### The change in volume per atom and distance to the site's neighbours of point defects in crystals that contain ruthenium

Below you will find 12 point defects in crystals that contain ruthenium. Their change in volume per atom and distance to the site's neighbours were calculated with PET-OMat-S, and UPET 0.3.1 was the program used.

```
crystal	crystal structure	defect	change in volume (%)	mean distance to neighbours (Å)
TaRuSb	half-Heusler	Mn-doped, cell of 24 atoms	-0.982	2.61
Ba2LaRuO6	P-1	Ir-doped, cell of 40 atoms	0.143	1.99
VFeRu2	Heusler	12.5% Ta	1.262	2.65
IrRu5	R32	Pt-doped, cell of 24 atoms	0.252	2.72
Sr2ZrRuO6	I4/m	16.7% N	1.037	2.01
Ru7B3	P6_3mc	16.7% C	-0.109	2.12
ZrRuPb2O6	I4mm	16.7% N	4.398	2.20
Al3NiRu2	Cmmm	12.5% Fe	-1.121	2.71
LaCeRu4	F-43m	Y-doped, cell of 24 atoms	0.018	3.18
RuGe	CsCl type	Au-doped, cell of 32 atoms	1.812	2.73
RuS2	Pa-3	As-doped, cell of 24 atoms	1.373	2.39
RuTe2	Pnnm	Fe-doped, cell of 24 atoms	-1.061	2.59
```

Looking down the column, ZrRuPb2O6 with 16.7% N has the largest change in volume per atom in the table (4.398 %), while Al3NiRu2 with 12.5% Fe has the smallest (−1.121 %). In this set of crystals, the distance to the site's neighbours does not tell us much about the change in volume per atom. The two show no clear connection. Even with almost the same distance to the site's neighbours, 2.71 Å for Al3NiRu2 with 12.5% Fe and 2.73 Å for Au-doped RuGe, these two crystals differ clearly in change in volume per atom, at −1.121 % and 1.812 %. Of the crystals listed, 3 contain oxygen. Their mean change in volume per atom is 1.859 %, while the others have a mean of 0.160 %.